Table: mean nearest-neighbour distance and elastic constant C44 of crystals with the cubic perovskite structure

Using UPET at the PET-MAD-S 1.6+D3(BJ) level, we calculated the mean nearest-neighbour distance and elastic constant C44 of 8 crystals with the cubic perovskite structure. The values are listed below. The mean atomic mass is determined by the formula and does not depend on the calculations.

| crystal | mean atomic mass (u) | mean nearest-neighbour distance (Å) | C44 (GPa) |
|---|---|---|---|
| SrTiO3 | 36.70 | 2.108 | 116 |
| CaTiO3 | 27.19 | 2.078 | 105 |
| SrZrO3 | 45.37 | 2.237 | 76 |
| RbCaF3 | 36.51 | 2.399 | 18 |
| CsSnI3 | 126.46 | 3.341 | 5 |
| BaTiO3 | 46.64 | 2.155 | 128 |
| PbTiO3 | 60.61 | 2.123 | 104 |
| SrHfO3 | 62.82 | 2.222 | 86 |

As the mean nearest-neighbour distance becomes larger, the elastic constant C44 mostly becomes lower, with some exceptions. Compare BaTiO3 with CaTiO3: BaTiO3 has the larger mean nearest-neighbour distance (2.155 Å against 2.078 Å) but the higher elastic constant C44 (128 GPa against 105 GPa). The 4 crystals that contain titanium have a mean elastic constant C44 of 113 GPa, compared with 46 GPa for the others.